### Table of band gap and effective hole mass for crystals of three elements

The following table reports calculated band gap and effective hole mass for 12 crystals of three elements. The calculations were made with rMS-RPBEl, and VASP was used throughout.

| crystal | structure | band gap (eV) | hole mass (mₑ) |
|---|---|---|---|
| CaPb3F8 | Pm-3m | 4.93 | 2.572 |
| Ca2SiO4 | I4/mmm | 4.85 | 1.182 |
| AlBN2 | P3m1 | 4.57 | 0.774 |
| Sr2SiO4 | I4/mmm | 4.55 | 1.216 |
| MgZnS2 | P3m1 | 2.81 | 0.558 |
| MgCdS2 | P3m1 | 2.36 | 0.580 |
| AgBS2 | I-42d | 2.25 | 0.820 |
| Be5CdTe6 | P31m | 2.23 | 0.347 |
| Ga2BP3 | Imm2 | 1.09 | 0.255 |
| MgHgS2 | P3m1 | 0.99 | 0.349 |
| InBN2 | P3m1 | 0.80 | 0.343 |
| In2BP3 | Imm2 | 0.58 | 0.193 |

As a rule, the effective hole mass and the band gap rise together in this table, although individual crystals may depart from this. Compare AgBS2 and MgZnS2: the effective hole mass is larger for AgBS2 (0.820 mₑ against 0.558 mₑ), whereas the band gap of AgBS2 is smaller (2.25 eV against 2.81 eV). This does not follow the tendency.